Effective hole mass and minimum direct gap in a set of sheets that contain selenium

For 12 sheets that contain selenium, the effective hole mass and minimum direct gap were calculated with LDA using VASP, and the results are collected in the table below.

\begin{tabular}{lrrr}
\hline
crystal & form & hole mass (mₑ) & minimum direct gap (eV) \\
\hline
As2Se3 & single layer & 0.51 & 0.840 \\
MoSe2 & single layer & 0.65 & 1.634 \\
Ge2Bi2Se5 & single layer & 0.72 & 0.700 \\
SnSe2 & 2 layers & 0.30 & 0.855 \\
In2TeSe & single layer & 0.20 & 1.080 \\
PtSnSeS3 & single layer & 0.43 & 1.570 \\
In2Se3 & single layer & 0.42 & 1.264 \\
Ga2TeSe & single layer & 0.18 & 1.195 \\
WSe2 & single layer & 0.45 & 1.746 \\
Zr3TeSeS4 & single layer & 0.21 & 1.026 \\
HfSeS & 3 layers & 0.19 & 1.348 \\
In4TeSe2S & single layer & 0.25 & 1.417 \\
\hline
\end{tabular}

At 0.72 mₑ, the effective hole mass of Ge2Bi2Se5 exceeds that of every other entry, and at 0.18 mₑ, the effective hole mass of Ga2TeSe is below all the rest. There is no evident trend linking the minimum direct gap to the effective hole mass across these entries. Among the crystals that contain tellurium, 4 in all, the mean effective hole mass comes to 0.21 mₑ, whereas the other entries give a mean of 0.46 mₑ.